## Films that contain iron and their surface energy and mean nearest-neighbour distance

Each row is one of 16 films that contain iron, and the columns give its surface energy and mean nearest-neighbour distance as calculated with EAM using LAMMPS.

| crystal | crystal structure | film | surface energy (J/m²) | mean nearest-neighbour distance (Å) |
|---|---|---|---|---|
| FeCoPt(11-20) | P3m1 | 6.6 Å | 2.54 | 2.5009 |
| Fe4Ni3(110) | C2/m | 7.9 Å | 1.81 | 2.4082 |
| Fe4Ni(010) | Fmmm | 7.8 Å | 1.61 | 2.4408 |
| Fe3Co(100) | Pmma | 7.9 Å | 1.60 | 2.4459 |
| FeCo2Ni3(110) | P4mm | 6.9 Å | 1.89 | 2.4868 |
| FeCo(110) | CsCl type | 11.9 Å | 1.75 | 2.4372 |
| FeNi(100) | C2/m | 12.3 Å | 1.55 | 2.4913 |
| Fe2CoAu(110) | Pmmm | 6.5 Å | 1.44 | 2.5291 |
| FeCo2Ni4(11-20) | R-3m | 6.1 Å | 2.08 | 2.4662 |
| FeCoNi2(110) | Pmmm | 4.0 Å | 1.73 | 2.4743 |
| Fe2Co5(100) | C2/m | 7.9 Å | 2.19 | 2.4564 |
| Fe3Co2(010) | Fmmm | 3.9 Å | 1.70 | 2.4331 |
| FeNi2(110) | I4/mmm | 5.3 Å | 1.76 | 2.4909 |
| FeCo2(001) | Cmcm | 8.1 Å | 1.79 | 2.4825 |
| Fe3Co2Ni(100) | Cmmm | 5.8 Å | 1.70 | 2.4312 |
| Fe2CoNi(110) | Pmmm | 8.1 Å | 1.59 | 2.4813 |

Sorting by mean nearest-neighbour distance does not sort the crystals by surface energy in any clear way, so the two seem unrelated in this table. Among these crystals, Fe4Ni3(110) has the smallest mean nearest-neighbour distance (2.4082 Å) and Fe2CoAu(110) the largest (2.5291 Å).